**Table of Poisson's ratio, longitudinal speed of sound and mean nearest-neighbour distance for crystals that contain nickel**

This table holds calculated values of the Poisson's ratio, longitudinal speed of sound and mean nearest-neighbour distance for 9 crystals that contain nickel. All calculations used PET-OMat-S and were run in UPET.

| crystal | structure | Poisson's ratio | longitudinal speed of sound (km/s) | mean nearest-neighbour distance (Å) |
|---|---|---|---|---|
| Ni3AuSn4 | Pmma | 0.352 | 3.92 | 2.61 |
| MnFeCoNi5 | Pmm2 | 0.280 | 5.83 | 2.48 |
| SrNi2O6 | P-31m | 0.335 | 5.59 | 1.93 |
| NiCu3 | Cu3Au type | 0.334 | 5.11 | 2.53 |
| Na4MnNiCl8 | P2/m | 0.304 | 4.11 | 2.57 |
| Fe6Co5Ni | Cmmm | 0.346 | 5.48 | 2.46 |
| SrLaNi2S6 | Fm-3m | 0.432 | 4.60 | 2.47 |
| Ni2Pt2Si3Ge | Pm | 0.321 | 5.03 | 2.39 |
| Ni3Ag2Sn2 | C2/m | 0.400 | 3.61 | 2.58 |

At the top of the range in mean nearest-neighbour distance sits Ni3AuSn4 with 2.61 Å, and at the bottom SrNi2O6 with 1.93 Å. As a rule, the longitudinal speed of sound tends to be lower where the mean nearest-neighbour distance is larger. Against the tendency, the longitudinal speed of sound of MnFeCoNi5 is higher than that of Ni2Pt2Si3Ge (5.83 km/s against 5.03 km/s), even though MnFeCoNi5 has the larger mean nearest-neighbour distance (2.48 Å against 2.39 Å). With 2.48 Å and 2.47 Å, MnFeCoNi5 and SrLaNi2S6 are nearly equal in mean nearest-neighbour distance, yet the longitudinal speed of sound is 5.83 km/s for MnFeCoNi5 and 4.60 km/s for SrLaNi2S6.